This brief covers 11 films that contain silicon. For each, it gives mean nearest-neighbour distance and surface energy. The values come from PET-OMAD-S calculations run in UPET.

| crystal | crystal structure | film | mean nearest-neighbour distance (Å) | surface energy (J/m²) |
|---|---|---|---|---|
| TiSi(100) | Pnma | 9.6 Å | 2.45 | 2.5 |
| TiRuSi(001) | Pnma | 3.6 Å | 2.37 | 2.3 |
| Ta2NbSi6(001) | C222 | 19.7 Å | 2.56 | 2.3 |
| HfNi2Si2(100) | I4/mmm | 3.7 Å | 2.32 | 2.2 |
| TiTaSi4(010) | Amm2 | 3.6 Å | 2.48 | 2.2 |
| ZrTiSi2(100) | Pmn2_1 | 3.7 Å | 2.50 | 2.1 |
| MgSiN2(100) | Pna2_1 | 10.6 Å | 1.78 | 2.0 |
| Ti3MoSi2C6(100) | C2 | 9.7 Å | 1.90 | 1.7 |
| CaPd2Si2(100) | I4/mmm | 4.2 Å | 2.46 | 1.2 |
| Si2GeC(11-20) | R3m | 5.2 Å | 2.00 | 0.9 |
| CaSi(001) | Cmcm | 3.9 Å | 2.64 | 0.9 |

The 5 crystals that contain titanium have a mean surface energy of 2.2 J/m². The others average 1.6 J/m². Knowing the surface energy of a crystal here says little about its mean nearest-neighbour distance.